**Band gap, density and mean nearest-neighbour distance in a set of crystals of space group I4_1/amd**

The table covers 7 crystals of space group I4_1/amd. Its columns give the band gap, density and mean nearest-neighbour distance, computed with BEEF-vdW in VASP 6.6.1.

| crystal | band gap (eV) | density (g/cm³) | mean nearest-neighbour distance (Å) |
|---|---|---|---|
| HfSiSe4 | 0.67 | 5.7 | 2.37 |
| TiO2 | 2.09 | 3.7 | 1.95 |
| HfSiO4 | 5.35 | 6.8 | 1.72 |
| HfSiS4 | 1.75 | 4.4 | 2.21 |
| LaSi2 | 0.00 | 5.0 | 2.61 |
| BiO2 | 0.00 | 7.2 | 2.25 |
| LaGa2 | 0.00 | 6.3 | 2.80 |

- The mean nearest-neighbour distance ranges from 1.72 Å for HfSiO4 to 2.80 Å for LaGa2.
- Crystals with a larger band gap tend to have a smaller mean nearest-neighbour distance. The rule is not strict.
- Compare HfSiSe4 and BiO2. HfSiSe4 has the larger band gap, 0.67 eV against 0.00 eV. But its mean nearest-neighbour distance, 2.37 Å, is larger than the 2.25 Å of BiO2.